Computed formation energy and density across crystals of space group Pm-3m

The table below lists the formation energy and density of 19 crystals of space group Pm-3m. All values were calculated with PBEsol in GPAW 26.7.0.

```
crystal   formation energy (eV/atom)  density (g/cm³)
Sc3AlC                        -0.630            3.237
Mg3ZnO4                       -2.422            4.434
Li3TlSe3                      -0.700            4.589
Sc3InC                        -0.742            4.771
Sr4Te3Se                      -1.786            4.863
Ca3SnTe4                      -1.286            4.952
Sr3ZnO4                       -2.255            5.282
ScZr3S4                       -1.671            5.412
AlSn3N                         0.452            6.380
Y4BiAs3                       -1.370            6.450
AlFe3H                        -0.205            6.682
Mn3GaC                        -0.150            7.628
Y4Bi3As                       -1.071            7.652
HfTi3N4                       -1.864            7.869
Ag3SbTe4                       0.076            7.881
ZnPb3Se4                      -0.395            7.963
ZrNb3N4                       -1.385            8.231
HfIn3N4                       -0.204            9.541
HfNb3N4                       -1.371            9.961
```

In the formation energy column, the top value is found for AlSn3N and the bottom value for Mg3ZnO4, 0.452 eV/atom and -2.422 eV/atom respectively. The formation energy and the density show no clear relation in this table.